I calculated the mean nearest-neighbour distance and density of 8 crystals of space group P-62m that contain oxygen with PBEsol in Quantum ESPRESSO, and the table below lists the results. Mean atomic masses follow from the formulas alone.

```
crystal    mean nearest-neighbour distance (Å)  mean atomic mass (u)  density (g/cm³)
LiO                                      1.763                  11.5              2.4
KO                                       2.068                  27.5              2.6
Sr2H3NO6                                 1.346                  24.0              3.6
Ba2H3NO6                                 1.374                  32.3              4.1
La3TiO6                                  2.120                  56.1              4.7
La6TiVO12                                2.104                  56.2              4.7
CsO                                      2.177                  74.5              5.1
CaCd5O6                                  2.225                  58.2              6.3
```

The mean atomic mass and the mean nearest-neighbour distance tend to rise together in this table, although a few rows break the pattern. Compare Sr2H3NO6 and LiO. The mean atomic mass of Sr2H3NO6 is higher (24.0 u against 11.5 u), and still its mean nearest-neighbour distance is smaller (1.346 Å against 1.763 Å). CaCd5O6 has the largest mean nearest-neighbour distance in the table (2.225 Å), and Sr2H3NO6 has the smallest mean nearest-neighbour distance (1.346 Å). These calculations don't tell me whether all of these crystals can actually be made. Some exist only on paper.